Films with (110) faces: calculated surface energy and work function

Here we give the surface energy and work function for 8 films with (110) faces. These are calculated values, obtained with PBE in VASP.

```
crystal       crystal structure    film  surface energy (J/m²)  work function (eV)
LiPb(110)             CsCl type   7.6 Å                    0.4               3.900
MgNi2Sn(110)            Heusler   4.4 Å                    0.9               3.810
InN(110)              rock salt   8.3 Å                    1.4               4.511
ZrOs(110)             CsCl type  11.6 Å                    2.3               4.323
Fe3Ni2(110)              I4/mmm   5.3 Å                    2.3               4.543
Ta(110)                     bcc   7.0 Å                    2.4               4.783
WMoSi4(110)                Cmme   5.9 Å                    2.4               4.832
Ta2W2Mo(110)               I4mm   6.8 Å                    3.0               4.716
```

Crystals with a higher surface energy tend to have a larger work function as well, though not without exceptions. The trend has exceptions. Ta2W2Mo(110) has a higher surface energy than WMoSi4(110) (3.0 J/m² against 2.4 J/m²), yet its work function, 4.716 eV, is smaller than that of WMoSi4(110), 4.832 eV. Of all the crystals in the table, WMoSi4(110) has the largest work function (4.832 eV) and MgNi2Sn(110) has the smallest work function (3.810 eV).